### Computed lattice parameter c and volume per atom for crystals of space group I-42m that contain nitrogen

Here we collect lattice parameter c and volume per atom of 10 crystals of space group I-42m that contain nitrogen, each value calculated with PBEsol using the unnamed plane-wave code.

| crystal | c (Å) | volume per atom (Å³) |
|---|---|---|
| AlFe6AsN2 | 7.64 | 10.039 |
| MgGa2SiN4 | 8.50 | 10.973 |
| HfZnGa2N4 | 9.44 | 12.289 |
| ZnGa2SiN4 | 8.64 | 10.775 |
| ZnGa2SnN4 | 9.31 | 12.336 |
| In4CN2O | 10.20 | 15.879 |
| ZnGa2GeN4 | 8.88 | 11.331 |
| AlFe6PN2 | 7.59 | 9.772 |
| BeAl2SiN4 | 8.46 | 9.426 |
| Al4CN2O | 8.98 | 10.850 |

We see a general tendency for a larger lattice parameter c to go with a larger volume per atom. Compare HfZnGa2N4 with ZnGa2SnN4: the lattice parameter c of HfZnGa2N4 is larger (9.44 Å against 9.31 Å), and still its volume per atom is smaller, at 12.289 Å³ against 12.336 Å³. Among these crystals, In4CN2O shows the largest volume per atom (15.879 Å³), while BeAl2SiN4 shows the smallest (9.426 Å³).